## Results for crystals that contain germanium: minimum direct gaps

For 17 crystals that contain germanium, the minimum direct gaps were calculated with vdW-DF-cx using VASP, and the results are collected in the table below. Structural relaxation was carried out separately, using PBEsol, before the properties were calculated. Unlike the other columns, the mean atomic mass requires no calculation, as it is fixed by the formula.

| crystal | structure | mean atomic mass (u) | minimum direct gap (eV) |
|---|---|---|---|
| Sc2GeTe3Se | Imm2 | 89.2 | 0.235 |
| CsGeI2Br | Pmm2 | 107.8 | 0.580 |
| CsGeI2Cl | Pmm2 | 99.0 | 0.719 |
| Ge3P2N2 | P2_1/m | 44.0 | 0.922 |
| CsGeI2F | Pm | 95.7 | 0.946 |
| SiGe3Sn2N8 | Cm | 42.5 | 1.162 |
| TiGeO4 | Cmmm | 30.7 | 1.270 |
| GeSnO4 | Pnc2 | 42.6 | 1.467 |
| GeSn3O8 | P-4m2 | 46.4 | 1.634 |
| TiGeO4 | Pnc2 | 30.7 | 2.737 |
| SiGeO4 | P2_1/c | 27.5 | 3.105 |
| Ti3GeO8 | C2 | 28.7 | 3.572 |
| ZrGeO4 | P4/nbm | 38.0 | 3.652 |
| HfGeO4 | P4/nbm | 52.5 | 3.879 |
| Hf3GeO8 | C2 | 61.3 | 4.332 |
| Si2GeO6 | C222 | 25.0 | 4.771 |
| Si3GeO8 | C2 | 23.7 | 4.881 |

As a rule, though not in every case, the minimum direct gap is smaller where the mean atomic mass is higher. For Hf3GeO8 and TiGeO4 (Cmmm) the pattern is reversed: Hf3GeO8 has the higher mean atomic mass (61.3 u vs 30.7 u) but the larger minimum direct gap (4.332 eV vs 1.270 eV). The minimum direct gap ranges from 0.235 eV for Sc2GeTe3Se to 4.881 eV for Si3GeO8. Averaged over the 11 crystals that contain oxygen, the minimum direct gap is 3.209 eV. The remaining crystals average 0.761 eV.